## Results for crystals that contain gallium: mean nearest-neighbour distance and density

The table lists the mean nearest-neighbour distance and density of 12 crystals that contain gallium, calculated with LDA in CP2K 2026.2. Unlike the other columns, the mean atomic mass follows directly from the formula.

\begin{tabular}{lrrrr}
\hline
crystal & structure & mean nearest-neighbour distance (Å) & density (g/cm³) & mean atomic mass (u) \\
\hline
AlGa5N6 & P-6m2 & 1.834 & 4.96 & 38.30 \\
Ga3AsP2 & Cm & 2.353 & 4.67 & 57.67 \\
Al2GaInP4 & Pm & 2.362 & 3.57 & 45.30 \\
Ga2AsP & I-42d & 2.366 & 4.87 & 61.34 \\
AlGaIn2As2P2 & Pm & 2.433 & 4.77 & 67.27 \\
GaGe & zinc blende & 2.440 & 5.29 & 71.18 \\
AlGa3In2As6 & P3m1 & 2.462 & 5.27 & 76.28 \\
GaInAs2 & R3m & 2.482 & 5.57 & 83.60 \\
Ga2SbAs3 & P3m1 & 2.482 & 5.29 & 81.00 \\
GaGeTe & R-3m & 2.483 & 5.59 & 89.98 \\
Ga3InBSb5 & R3m & 2.534 & 5.84 & 94.36 \\
GaIn2Sb2As & I-4m2 & 2.640 & 5.76 & 102.97 \\
\hline
\end{tabular}

Of all entries, GaIn2Sb2As reaches the largest mean nearest-neighbour distance (2.640 Å) and AlGa5N6 the smallest (1.834 Å). Where the mean nearest-neighbour distance is larger, the mean atomic mass is usually higher too. Compare Al2GaInP4 with Ga3AsP2: the mean nearest-neighbour distance is 2.362 Å against 2.353 Å, while the mean atomic mass is 45.30 u against 57.67 u, so Al2GaInP4 has the lower mean atomic mass despite the larger mean nearest-neighbour distance.

With LDA, volumes come out slightly small and densities slightly high compared with measurement.